### Results for crystals that contain oxygen: band gap and effective hole mass

Below are band gap and effective hole mass for 7 crystals that contain oxygen, as obtained from calculations with MGGAC in VASP. All structures were first relaxed with r2SCAN and then used as input. Mean atomic mass is given for reference and is fixed by the formula of each crystal.

```
crystal    structure  mean atomic mass (u)  band gap (eV)  hole mass (mₑ)
HfZn2SiO6         R3                 43.33            4.4            2.95
GaAgO2          P3m1                 52.40            1.1            2.89
Zn2SiSnO6         R3                 37.35            3.2            2.43
La2ZrPbO6        R32                 67.22            2.1            2.21
InMoO4          Cmmm                 45.79            0.9            1.53
HfSnPb2O6     P4/mmm                 80.76            3.0            0.52
HfTiPb2O6     P4/mmm                 73.68            2.0            0.45
```

Where the effective hole mass is larger, the mean atomic mass is usually lower. Compared with Zn2SiSnO6, HfZn2SiO6 has a larger effective hole mass (2.95 mₑ against 2.43 mₑ) but a higher mean atomic mass (43.33 u against 37.35 u), contrary to the tendency.